### Band gaps, calculated for crystals of space group R32 that contain tin

We calculated band gaps for 7 crystals of space group R32 that contain tin with LAK, running VASP. The values follow. All calculations use structures relaxed with PBEsol. The mean atomic mass column follows directly from each formula.

| crystal | mean atomic mass (u) | band gap (eV) |
|---|---|---|
| Al2SnPbO6 | 47.59 | 0.33 |
| CdSnO3 | 55.82 | 1.34 |
| BaAl2SnO6 | 40.60 | 0.97 |
| SrSc2SnO6 | 39.22 | 2.04 |
| Cd5Sn | 113.46 | 0.00 |
| ZnSnO3 | 46.42 | 2.02 |
| Ta3Nb3Sn2 | 132.37 | 0.00 |

Where the band gap is larger, the mean atomic mass is mostly lower. An exception is CdSnO3. Its band gap, 1.34 eV, is larger than that of Al2SnPbO6, 0.33 eV, but its mean atomic mass, 55.82 u, is higher than the 47.59 u of Al2SnPbO6.